For 12 crystals of space group P3m1 that contain nitrogen, the lattice parameter a and density of states near the Fermi level listed in the table are results of calculations carried out with Quantum ESPRESSO 7.5 at the LDA level.

| crystal | a (Å) | DOS within 0.2 eV of the Fermi level (states/eV per atom) |
|---|---|---|
| GaIn2AsN2 | 3.6265 | 0.091 |
| Ga3As2N | 3.7072 | 0.094 |
| AlBSbN | 3.3769 | 0.105 |
| In3AsPN | 3.9330 | 0.116 |
| ZrHfAlN3 | 3.0631 | 0.154 |
| AlGa3SbN3 | 3.1075 | 0.167 |
| Al3SbN2 | 3.0699 | 0.201 |
| HfMoN | 3.1072 | 0.296 |
| TiMo3CN3 | 2.8346 | 0.298 |
| HfNb2CN2 | 3.1297 | 0.401 |
| Ta2VCN2 | 2.8833 | 0.470 |
| TiWCN | 2.8690 | 0.541 |

At one end of the range of lattice parameters a stands In3AsPN with 3.9330 Å, at the other TiMo3CN3 with 2.8346 Å. In most of these crystals a higher density of states near the Fermi level is matched by a smaller lattice parameter a, although this holds as a tendency rather than a rule.

One pair that goes against it is HfNb2CN2 and ZrHfAlN3. Although HfNb2CN2 has the higher density of states near the Fermi level, 0.401 states/eV per atom compared with 0.154 states/eV per atom, its lattice parameter a of 3.1297 Å is larger than the 3.0631 Å of ZrHfAlN3. Likewise, In3AsPN has a higher density of states near the Fermi level than GaIn2AsN2, with 0.116 states/eV per atom against 0.091 states/eV per atom, but its lattice parameter a of 3.9330 Å is nonetheless larger than that of GaIn2AsN2, which is 3.6265 Å. Those 3 crystals in the table that contain arsenic show a mean lattice parameter a of 3.7556 Å, the rest one of 3.0490 Å.